**The lattice parameter a and minimum direct gap of crystals of space group P3m1 that contain antimony**

For 6 crystals of space group P3m1 that contain antimony, we calculated the lattice parameter a and minimum direct gap with RPBE in SIESTA 5.4.2, and the results are listed in the table.

| crystal | a (Å) | minimum direct gap (eV) |
|---|---|---|
| Na3Li3Sb2 | 5.1543 | 0.9 |
| Al2GaSb3 | 4.4540 | 0.4 |
| Al3SbAsP | 4.1473 | 0.6 |
| B2SbP | 3.4988 | 1.1 |
| Al2SbP | 4.1690 | 0.2 |
| Al3SbAs2 | 4.2157 | 0.6 |

If we sort the table by lattice parameter a, Na3Li3Sb2 comes out on top with 5.1543 Å and B2SbP at the bottom with 3.4988 Å. The lattice parameter a and the minimum direct gap of these crystals do not follow each other in any clear way.